Calculations were carried out with VASP at the r2SCAN+rVV10 level for 7 elemental crystals. The volume per atom and density obtained are listed below.

```
crystal  structure  volume per atom (Å³)  density (g/cm³)
Ir             bcc                14.829            21.52
Nb             hcp                18.365             8.40
Cr             fcc                11.462             7.53
Ag             fcc                17.018            10.53
Br            Immm                29.152             4.55
Li             hcp                21.000             0.55
Se            Pbam                24.610             5.33
```

A tendency is observed for the volume per atom to be smaller where the density is higher. Ag goes against this: its density is higher than that of Cr (10.53 g/cm³ against 7.53 g/cm³), yet its volume per atom is larger (17.018 Å³ against 11.462 Å³). Although a larger volume per atom is found for Ag than for Cr, Ag is the denser of the two. This is explained by the heavier atoms of Ag: the mean atomic mass is 107.87 u for Ag against 52.00 u for Cr. As density is the mean atomic mass divided by the volume per atom, the heavier atoms outweigh the larger volume.